### Survey of crystals that contain nickel: volume per atom, maximum atomic spin moment and formation energy

For 9 crystals that contain nickel, the volume per atom, maximum atomic spin moment and formation energy were calculated with PBE, using VASP. The table collects the results. No calculation enters the mean atomic mass, which is fixed by the formula of each crystal.

```
crystal      structure  volume per atom (Å³)  mean atomic mass (u)  max. spin moment of an atom (μB)  formation energy (eV/atom)
SrNi2Bi2        P2_1/m                 23.12                124.59                              0.00                      −0.290
Zr9Ni2P4        P4/mbm                 17.87                 70.82                              0.00                      −1.008
BaSrNi4           Pnma                 17.81                 76.62                              0.00                       0.087
In9Co2Ni11        C2/m                 14.94                 81.68                              0.86                      −0.058
Ta3Al2NiB        Fd-3m                 14.44                 95.19                              0.00                      −0.533
CoNiPdPt          Cmmm                 13.44                104.78                              1.95                       0.018
Co2NiIr           R-3m                 12.18                 92.19                              1.77                       0.081
V6CoNi6           R-3m                 11.98                 55.13                              0.94                      −0.133
V2Fe12Ni9B6      Fm-3m                  9.93                 47.07                              1.71                      −0.213
```

As a rule, though not without exceptions, a larger maximum atomic spin moment goes with a smaller volume per atom in this table. The tendency does not hold for CoNiPdPt and V6CoNi6. The maximum atomic spin moment of CoNiPdPt is larger (1.95 μB against 0.94 μB), but its volume per atom is larger (13.44 Å³ against 11.98 Å³). Averaged over the 4 crystals that contain cobalt, the maximum atomic spin moment is 1.38 μB. For the remaining crystals it is 0.34 μB. With PBE, calculated volumes usually exceed measured ones a little. The densities are correspondingly slightly low. Not all of these crystals are necessarily accessible. Calculations like these cannot decide that, and some structures exist only on paper.